For 6 crystals with the half-Heusler structure that contain germanium, the formation energy, density of states near the Fermi level and lattice parameter a were calculated with LDA, using GPAW 26.7.0. The table collects the results.

| crystal | formation energy (eV/atom) | DOS within 0.2 eV of the Fermi level (states/eV per atom) | a (Å) |
|---|---|---|---|
| CoSiGe | −0.3831 | 0.4 | 5.41 |
| InCuGe | 0.2298 | 0.3 | 6.09 |
| LiInGe | −0.2880 | 0.0 | 6.21 |
| LiTlGe | −0.1410 | 0.1 | 6.34 |
| LiAlGe | −0.3281 | 0.0 | 5.91 |
| LiGaGe | −0.3051 | 0.0 | 5.89 |

Of all entries, InCuGe shows the highest formation energy and CoSiGe the lowest formation energy. Crystals with a larger lattice parameter a mostly have a higher formation energy as well. The tendency does not hold for LiInGe and InCuGe. The lattice parameter a of LiInGe is larger (6.21 Å against 6.09 Å), but its formation energy is lower (−0.2880 eV/atom against 0.2298 eV/atom). The formation energy grows step by step along LiAlGe −0.3281 eV/atom, LiGaGe −0.3051 eV/atom, LiInGe −0.2880 eV/atom, LiTlGe −0.1410 eV/atom, where a single element moves down its group.